The following table contains calculated values: the bulk modulus, shear modulus and formation energy of 10 crystals that contain potassium, obtained with SevenNet-l3i5+D3(BJ) in SevenNet.

```
crystal,structure,bulk modulus (GPa),shear modulus (GPa),formation energy (eV/atom)
KYI2F2,R3m,30.1,11.78,-2.59
KTaO3,cubic perovskite,190.4,116.29,-2.74
K3NaSe2,P-4m2,19.7,6.48,-1.12
KNaTa2O6,P4/mmm,194.1,107.90,-2.71
KCdCClO3,P-6m2,48.1,17.38,-1.56
KLiTaNbO6,R3,73.0,33.42,-2.57
KPTeH2O3,Cm,18.2,11.80,-1.39
KNa3Se2,P-4m2,24.7,9.90,-1.08
KZr2AlO6,Pmmm,149.5,36.42,-2.81
KN3,P4/mmm,27.2,6.78,-0.28
```

KN3 shows the highest formation energy in the table (-0.28 eV/atom), while the lowest belongs to KZr2AlO6 (-2.81 eV/atom). A tendency can be seen in the table: a higher formation energy mostly comes with a lower shear modulus. KCdCClO3 and KYI2F2 form an exception: with formation energy values of -1.56 eV/atom and -2.59 eV/atom, the shear modulus of KCdCClO3 (17.38 GPa) is higher than that of KYI2F2 (11.78 GPa). A mean formation energy of -2.67 eV/atom is found for the 3 crystals that contain tantalum, compared with -1.55 eV/atom for the rest. Some of these crystals exist only on paper, and calculations of this kind do not show whether all of them can be made.